Table: gap between filled and empty levels and defect formation energy for point defects in crystals that contain magnesium

What follows are 13 point defects in crystals that contain magnesium with their gap between filled and empty levels and defect formation energy. Every value comes from our own PBEsol calculations in VASP 6.6.1.

| crystal | crystal structure | defect | gap between filled and empty levels (eV) | defect formation energy (eV) |
|---|---|---|---|---|
| Mg2GeSnO6 | R3 | Sn-on-Mg antisite (site 2 of 2), cell of 40 atoms | 1.24 | 5.59 |
| MgAl4CdO8 | F-43m | O vacancy (next to 3 Al and 1 Mg), cell of 27 atoms | 1.82 | 6.78 |
| MgV2O6 | C2/m | O vacancy (3-fold site), cell of 26 atoms | 0.08 | 4.53 |
| Ca2MgCdI2N2 | Cmm2 | Mg-on-Ca antisite, cell of 32 atoms | 0.68 | 0.80 |
| MgZnSnO4 | Imma | Zn-on-Mg antisite, cell of 28 atoms | 1.29 | 2.56 |
| MgGa2GeN4 | I-4 | Ge-on-Ga antisite (site 1 of 2), cell of 40 atoms | 0.00 | 2.00 |
| MgZnS2 | P-4m2 | He interstitial, +1.5% biaxial strain in the (001) plane, cell of 33 atoms | 2.49 | 0.63 |
| Mg4SiGeO8 | P3m1 | Mg vacancy (site 2 of 2), cell of 27 atoms | 0.00 | 10.36 |
| Mg4ZnO5 | R-3m | Zn vacancy, cell of 39 atoms | 0.00 | 5.46 |
| MgS | rock salt | S vacancy, cell of 31 atoms | 1.29 | 1.26 |
| MgZnO2 | P3m1 | Mg interstitial, +2% biaxial strain in the (0001) plane, cell of 37 atoms | 0.70 | 2.26 |
| MgZn2Te3 | P-4m2 | Zn vacancy (site 2 of 2), cell of 23 atoms | 0.00 | 2.42 |
| MgAg2SiS4 | I-4 | Si interstitial, cell of 33 atoms | 1.01 | 2.46 |

In this table, the defect formation energy and the gap between filled and empty levels show no clear relation to each other. For the Zn vacancy in MgZn2Te3 the defect formation energy is 2.42 eV and the gap between filled and empty levels is 0.00 eV. For the Si interstitial in MgAg2SiS4 the defect formation energy is almost the same, 2.46 eV, but the gap between filled and empty levels is 1.01 eV.

The defect energies refer to neutral defects, with atoms exchanged with the pure elements.